## On the mean nearest-neighbour distance, formation energy and minimum direct gap of crystals of three elements

In the table that follows, 16 crystals of three elements are listed together with their mean nearest-neighbour distance, formation energy and minimum direct gap, as calculated with PBE in VASP. The column of mean atomic masses is derived from the formulae and does not depend on the calculations.

| crystal | structure | mean nearest-neighbour distance (Å) | formation energy (eV/atom) | mean atomic mass (u) | minimum direct gap (eV) |
|---|---|---|---|---|---|
| Al2SiO5 | C2/c | 1.7968 | -2.85 | 20 | 5.56 |
| Li4AgF5 | R-3m | 2.0871 | -2.55 | 23 | 2.41 |
| CaClF | P6_3/mmc | 2.5444 | -3.11 | 32 | 5.54 |
| SnCO4 | I-4 | 1.5035 | -1.20 | 32 | 3.23 |
| ScGa3O6 | R3 | 1.9667 | -2.22 | 35 | 3.20 |
| Si3Sn2C5 | Cm | 1.9506 | 0.23 | 38 | 1.67 |
| InAlN2 | P4/mmm | 2.2250 | -0.17 | 42 | 2.12 |
| Y3AlN4 | R-3m | 2.3416 | -1.45 | 44 | 1.21 |
| Ga5In3N8 | P3m1 | 2.0071 | -0.19 | 50 | 0.21 |
| Y3TaO7 | Cmcm | 2.1037 | -3.44 | 51 | 3.59 |
| MgSn4O5 | R3m | 2.1622 | -1.26 | 58 | 0.44 |
| RbAgO | I4/mmm | 2.3415 | -0.80 | 70 | 1.44 |
| YAlSe3 | R3c | 2.6124 | -1.26 | 71 | 1.48 |
| Y2Se2S | P-6m2 | 2.7748 | -1.72 | 74 | 1.66 |
| Cd5Te4S | R3m | 2.7733 | -0.46 | 110 | 0.26 |
| Zn3PbTe4 | P3m1 | 2.7338 | -0.37 | 114 | 1.13 |

- The mean nearest-neighbour distance ranges from 1.5035 Å for SnCO4 to 2.7748 Å for Y2Se2S.
- In general, a higher mean atomic mass is accompanied by a larger mean nearest-neighbour distance, although the relation is not strict.
- The tendency does not hold for Ga5In3N8 and CaClF. Here Ga5In3N8 has the higher mean atomic mass (50 u, against 32 u for CaClF), but its mean nearest-neighbour distance, 2.0071 Å, is smaller than the 2.5444 Å found for CaClF.